## Density, mean nearest-neighbour distance and shear modulus of crystals that contain lanthanum

The table lists density, mean nearest-neighbour distance and shear modulus for 12 crystals that contain lanthanum. All values were calculated with MACE-MPA-0 in MACE.

| crystal | structure | density (g/cm³) | mean nearest-neighbour distance (Å) | shear modulus (GPa) |
|---|---|---|---|---|
| LaYAl2O6 | P4/mmm | 5.870 | 2.0360 | 123.3 |
| LaNbC2 | P4/mmm | 7.130 | 2.4582 | 90.9 |
| LaYCO | R3m | 6.191 | 2.5341 | 69.1 |
| LaB5P | P4mm | 4.466 | 1.8795 | 68.3 |
| LaDyRu6B4 | P6/mmm | 9.642 | 2.3397 | 65.9 |
| La2Mn3Ir3Ge4 | P2/m | 10.236 | 2.6359 | 57.3 |
| LaNiPd4 | Cmmm | 9.492 | 2.6947 | 46.0 |
| Na2LaLuO4 | I-4m2 | 5.955 | 2.3070 | 45.8 |
| La2AlGa3Ni2 | Amm2 | 6.468 | 2.6440 | 41.3 |
| La4BiSbO4 | P4/nmm | 6.797 | 2.6259 | 30.1 |
| LaRhSb | P-62m | 8.641 | 2.9394 | 29.6 |
| La4InTe3 | I4/mmm | 6.340 | 3.2498 | 23.0 |

Where the mean nearest-neighbour distance is larger, the shear modulus is mostly lower. The tendency does not hold for LaYCO and Na2LaLuO4. Here LaYCO has the larger mean nearest-neighbour distance, 2.5341 Å against 2.3070 Å, but a higher shear modulus, 69.1 GPa against 45.8 GPa. For LaYAl2O6 the shear modulus is 123.3 GPa, the highest value here. For La4InTe3 it is 23.0 GPa, the lowest value.